### Longitudinal speed of sound, Young's modulus and transverse speed of sound of crystals of space group P4/mmm

The table lists the longitudinal speed of sound, Young's modulus and transverse speed of sound of 9 crystals of space group P4/mmm, calculated with PBEsol in VASP 6.6.1.

| crystal | longitudinal speed of sound (km/s) | Young's modulus (GPa) | transverse speed of sound (km/s) |
|---|---|---|---|
| Ga5InN6 | 7.170 | 329.4 | 4.196 |
| Mg2ZnCdO4 | 6.876 | 209.6 | 3.767 |
| LiNiH2 | 6.870 | 178.4 | 3.968 |
| MnCoNi6 | 6.246 | 272.4 | 3.410 |
| Al6CuW | 5.243 | 78.0 | 2.216 |
| LuAlIn2 | 3.772 | 94.5 | 2.107 |
| SnPbSe2 | 3.611 | 76.3 | 2.023 |
| K2IF | 3.104 | 20.7 | 1.740 |
| CaPb | 3.005 | 50.8 | 1.668 |

With 7.170 km/s, Ga5InN6 shows the highest longitudinal speed of sound of the crystals listed, whereas CaPb shows the lowest longitudinal speed of sound, 3.005 km/s. In most cases, the transverse speed of sound is higher where the longitudinal speed of sound is higher. Mg2ZnCdO4 and LiNiH2 run counter to this trend. The longitudinal speed of sound is 6.876 km/s for Mg2ZnCdO4 and 6.870 km/s for LiNiH2, whereas the transverse speed of sound is 3.767 km/s and 3.968 km/s, so that the transverse speed of sound of Mg2ZnCdO4 is lower despite its higher longitudinal speed of sound.